Distance to the site's neighbours, change in volume per atom and substitution energy of indium-doped crystals

The table lists the distance to the site's neighbours, change in volume per atom and substitution energy of 11 indium-doped crystals. All values were calculated with SevenNet-l3i5 in SevenNet.

| crystal | crystal structure | defect | mean distance to neighbours (Å) | change in volume (%) | substitution energy (eV) |
|---|---|---|---|---|---|
| SrTiO3 | cubic perovskite | In-doped, cell of 40 atoms | 2.0979 | 2.8 | 6.707 |
| AlBN2 | P-4m2 | In-doped, cell of 32 atoms | 2.0503 | 3.1 | 4.939 |
| W3MoSi8 | Pmmm | In-doped, cell of 24 atoms | 2.7216 | 3.0 | 2.812 |
| TaMo3N4 | P-3m1 | In-doped, cell of 32 atoms | 2.3413 | 1.3 | 2.334 |
| TiSnO4 | I-4m2 | In-doped, cell of 30 atoms | 2.1583 | 1.0 | 1.194 |
| Zn2CdTe3 | P6_3mc | In-doped, cell of 36 atoms | 2.8727 | 1.3 | 0.270 |
| MnZnNi6 | P4/mmm | In-doped, cell of 32 atoms | 2.5953 | 1.6 | 0.249 |
| CdGeP2 | I-42d | In-doped, cell of 32 atoms | 2.6095 | 0.3 | -0.056 |
| Ni2AuSn | P4/mmm | In-doped, cell of 32 atoms | 2.7999 | -0.1 | -0.081 |
| Cd2SeS | P3m1 | In-doped, −2.4% biaxial strain in the (0001) plane, cell of 36 atoms | 2.5945 | 0.2 | -0.098 |
| Cu2HgSnSe4 | I-42m | In-doped, cell of 40 atoms | 2.6471 | -0.1 | -0.295 |

Among these crystals, the substitution energy is highest for In-doped SrTiO3 (6.707 eV). It is lowest for In-doped Cu2HgSnSe4 (-0.295 eV). The table shows a tendency. The change in volume per atom mostly grows with the substitution energy.

Compare In-doped TiSnO4 with In-doped MnZnNi6. The substitution energy is higher for In-doped TiSnO4 (1.194 eV against 0.249 eV). The change in volume per atom is smaller for In-doped TiSnO4 (1.0 % against 1.6 %). This runs against the tendency. The 3 crystals that contain cadmium have a mean substitution energy of 0.039 eV. The remaining crystals have a mean of 2.232 eV.

All defects here carry no charge. The energies refer to exchanging atoms with the pure elements.